# Maximum atomic spin moment and density of states near the Fermi level of point defects in crystals that contain cobalt: calculated values

For 11 point defects in crystals that contain cobalt, I calculated the maximum atomic spin moment and density of states near the Fermi level with r2SCAN in VASP 6.6.1. The results are in the table below.

| crystal | crystal structure | defect | max. spin moment of an atom (μB) | DOS within 0.4 eV of the Fermi level (states/eV per atom) |
|---|---|---|---|---|
| BeCo | CsCl type | Cu-doped, cell of 32 atoms | 0.79 | 0.82 |
| VAlCo2 | Heusler | Co vacancy, cell of 31 atoms | 1.20 | 0.43 |
| Co2B | I4/mcm | 25% P | 1.28 | 0.77 |
| Co3Si | P6_3/mmc | Ga-doped, cell of 24 atoms | 1.41 | 0.94 |
| TiCo2 | cubic Laves | Co vacancy, cell of 23 atoms | 1.44 | 1.11 |
| Ti4Al7Co | Pmmm | 14.3% Zn | 1.65 | 0.52 |
| Hf3NbCo8 | R3m | Co-on-Hf antisite (next to 12 Co, 3 Hf and 1 Nb), cell of 36 atoms | 1.72 | 0.95 |
| NbCo4Mo | F-43m | 25% Fe | 2.74 | 1.00 |
| CoRu | P3m1 | 25% Fe | 2.80 | 1.07 |
| AlFeCo2 | Heusler | Cd-doped, cell of 32 atoms | 2.92 | 0.47 |
| Al2CoCu | P4/mmm | 25% Mn | 3.63 | 0.33 |

In this table, the maximum atomic spin moment and the density of states near the Fermi level do not appear to be related in any clear way. In the table, the Co vacancy in TiCo2 has the highest density of states near the Fermi level and Al2CoCu with 25% Mn the lowest density of states near the Fermi level, with values of 1.11 states/eV per atom and 0.33 states/eV per atom respectively. Of the crystals in the table, 4 contain aluminium. Their mean density of states near the Fermi level is 0.44 states/eV per atom, while that of the others is 0.95 states/eV per atom.